The table lists the band gap, mean nearest-neighbour distance and ionisation energy of 11 films that contain aluminium, calculated with PBEsol in the unnamed code.

| crystal | crystal structure | film | band gap (eV) | mean nearest-neighbour distance (Å) | ionisation energy (eV) |
|---|---|---|---|---|---|
| AlGaO3(010) | Cc | 8.4 Å | 3.08 | 1.731 | 7.2 |
| GaAlN2(100) | P-4m2 | 11.0 Å | 1.99 | 1.880 | 5.7 |
| Al3GaB2N6(10-10) | – | 9 Å, B at the surface | 3.22 | 1.702 | 6.3 |
| ScAlN2(110) | P4/mmm | 4.3 Å | 1.09 | 2.039 | 3.5 |
| Al2In2S5O(100) | C2 | 18.1 Å | 0.89 | 2.223 | 5.7 |
| AlP(110) | zinc blende | 15.5 Å | 1.12 | 2.349 | 5.7 |
| Al4SbAs3(10-10) | – | 14 Å, Sb at the surface | 0.62 | 2.468 | 4.5 |
| Al3Ga2Sb5(100) | C2 | 9.7 Å | 0.51 | 2.682 | 4.6 |
| Al3In3SbAs3P2(10-10) | P31m | 6.2 Å | 0.83 | 2.442 | 5.3 |
| AlGaInAs3(10-10) | P6_3mc | 3.5 Å | 1.50 | 2.441 | 5.1 |
| YAlO3(11-20) | R-3c | 5.3 Å | 4.06 | 1.911 | 6.4 |

The largest band gap belongs to YAlO3(11-20) (4.06 eV). The smallest belongs to Al3Ga2Sb5(100) (0.51 eV). The mean nearest-neighbour distance and the band gap tend to run in opposite directions: a larger mean nearest-neighbour distance usually comes with a smaller band gap. The tendency fails for AlGaInAs3(10-10) and ScAlN2(110). Although AlGaInAs3(10-10) has the larger mean nearest-neighbour distance, 2.441 Å against 2.039 Å, its band gap of 1.50 eV is larger than the 1.09 eV of ScAlN2(110). For GaAlN2(100) and YAlO3(11-20), the mean nearest-neighbour distance is 1.880 Å and 1.911 Å, nearly the same, whereas the band gap is 1.99 eV and 4.06 eV.